Calculated elastic constant C33, longitudinal speed of sound, Poisson's ratio and density of crystals that contain barium

The table lists elastic constant C33, longitudinal speed of sound, Poisson's ratio and density for 10 crystals that contain barium. All values were obtained from SevenNet-0 calculations in SevenNet. Calculations of this kind do not show whether all of these crystals can be made, and some exist only on paper.

```
crystal              C33 (GPa)  longitudinal speed of sound (km/s)  Poisson's ratio  density (g/cm³)
Ba2ZrTiO6 (P4mm)         179.5                                 6.4            0.251            5.907
Ba2LiScO4 (P4/mmm)       107.5                                 5.1            0.260            4.568
BaSr2Hf3O9 (P-3m1)       275.6                                 6.2            0.261            7.619
Ba3CdSb2O9 (P-3m1)       197.3                                 5.3            0.275            6.715
BaCaSn2O6 (P4/mmm)       257.4                                 6.2            0.275            6.037
BaLaAlO4 (I4mm)          158.4                                 5.6            0.293            6.253
BaSrTiRuO6 (P4/mmm)      247.1                                 6.4            0.294            6.086
Ba3Ru2O7 (I4/mmm)        164.3                                 4.7            0.326            6.712
Ba2CoNiO5 (P4/mmm)       162.8                                 5.0            0.334            6.127
Ba3Mg2HgB3O9F3 (R3)      112.0                                 4.5            0.377            4.812
```

In general, longitudinal speed of sound and elastic constant C33 rise together in this set. An exception is Ba2ZrTiO6, whose longitudinal speed of sound of 6.4 km/s exceeds that of BaSr2Hf3O9 (6.2 km/s), yet whose elastic constant C33 (179.5 GPa) is lower than that of BaSr2Hf3O9 (275.6 GPa). Among all entries, BaSr2Hf3O9 has the highest elastic constant C33 at 275.6 GPa, while Ba2LiScO4 has the lowest at 107.5 GPa.